Calculated distance to the site's neighbours and change in volume per atom of point defects in crystals that contain germanium

The table below lists the distance to the site's neighbours and change in volume per atom of 12 point defects in crystals that contain germanium. All values were calculated with PBEsol in GPAW.

| crystal | crystal structure | defect | mean distance to neighbours (Å) | change in volume (%) |
|---|---|---|---|---|
| GeO2 | P3_221 | 16.7% Al | 1.76 | 1.536 |
| Si3Ge5 | Cm | 16.7% P | 2.42 | −0.141 |
| Si5Ge3 | P-43m | 20% In | 2.53 | 7.879 |
| Ge | P6_3/mmc | S-doped, cell of 32 atoms | 2.54 | 0.495 |
| SiGe | C2/m | 5.56% Sb | 2.59 | 1.109 |
| Ge5Sn | Imm2 | 10% As, +1.6% biaxial strain in the (100) plane | 2.61 | 0.615 |
| Si3Ge2Sn | P3m1 | 25% Pb | 2.61 | 0.708 |
| Si4Ge3Sn | P3m1 | Sb-doped, cell of 32 atoms | 2.61 | 2.029 |
| Si7Ge | Cm | 14.3% Mg | 2.67 | 7.024 |
| SiGe3Sn4 | P3m1 | 25% In, +3% biaxial strain in the (0001) plane | 2.71 | 0.572 |
| HfGe2 | Cmcm | 25% Bi | 2.97 | 14.004 |
| LiTlGe | P6_3mc | 12.5% Sn | 3.05 | 0.489 |

In this table, change in volume per atom and distance to the site's neighbours show no clear relation to each other. The change in volume per atom ranges from −0.141 % for Si3Ge5 with 16.7% P to 14.004 % for HfGe2 with 25% Bi.